Electron affinity, ionisation energy and band gap of single layers

We calculate the electron affinity, ionisation energy and band gap of 6 single layers with RPBE in GPAW, and the following table reports the results. Before these calculations, we relax the crystal structures with rev-vdW-DF2.

\begin{tabular}{lrrr}
\hline
crystal & electron affinity (eV) & ionisation energy (eV) & band gap (eV) \\
\hline
PbO & 1.487 & 4.2 & 2.8 \\
AsN & 3.084 & 5.0 & 1.9 \\
WS2 & 3.640 & 5.6 & 1.9 \\
MoTe2 & 3.664 & 4.8 & 1.1 \\
MoO3 & 6.656 & 8.1 & 1.5 \\
WMoTe4 & 3.552 & 4.7 & 1.1 \\
\hline
\end{tabular}

A higher ionisation energy tends to go with a larger electron affinity in this table. Compare AsN with MoTe2. The ionisation energy of AsN is higher (5.0 eV against 4.8 eV), while its electron affinity is smaller (3.084 eV against 3.664 eV). For the ionisation energy, MoO3 marks the upper end of the table at 8.1 eV, and PbO marks the lower end at 4.2 eV.